## Computed transverse speed of sound, elastic constant C33 and Young's modulus for crystals that contain tungsten

Calculations with SevenNet-0, run in SevenNet, supply the transverse speed of sound, elastic constant C33 and Young's modulus of the 11 crystals that contain tungsten in the table.

| crystal | structure | transverse speed of sound (km/s) | C33 (GPa) | Young's modulus (GPa) |
|---|---|---|---|---|
| VWN2 | P-3m1 | 3.447 | 697.9 | 364.8 |
| VWC2 | P-6m2 | 3.286 | 746.0 | 312.3 |
| Li2HfWO6 | R3 | 3.237 | 220.3 | 184.7 |
| WMo3N4 | P-6m2 | 3.159 | 757.6 | 291.5 |
| TiWN | P3m1 | 3.031 | 535.7 | 279.4 |
| Nb2W2C3 | I4/mmm | 2.598 | 443.4 | 213.4 |
| TiNbWN3 | P3m1 | 2.530 | 357.9 | 175.3 |
| Hf3Ta2WN6 | P-6 | 2.133 | 479.6 | 170.5 |
| NiPt2W | P4/mmm | 2.072 | 358.4 | 211.7 |
| Ta3Cr2WC6 | P3 | 1.789 | 390.1 | 103.5 |
| WMo6 | R-3 | 1.004 | 266.3 | 33.6 |

Of all entries, VWN2 shows the highest transverse speed of sound (3.447 km/s), while WMo6 shows the lowest (1.004 km/s). Crystals with a higher Young's modulus tend to have a higher transverse speed of sound as well.

Compare TiWN with Li2HfWO6: the Young's modulus of TiWN, 279.4 GPa, exceeds that of Li2HfWO6, 184.7 GPa, yet the transverse speed of sound of TiWN, 3.031 km/s, is lower than the 3.237 km/s of Li2HfWO6. Another pair runs against the tendency. Although NiPt2W shows the higher Young's modulus (211.7 GPa, compared with 175.3 GPa for TiNbWN3), its transverse speed of sound of 2.072 km/s is lower than that of TiNbWN3 (2.530 km/s).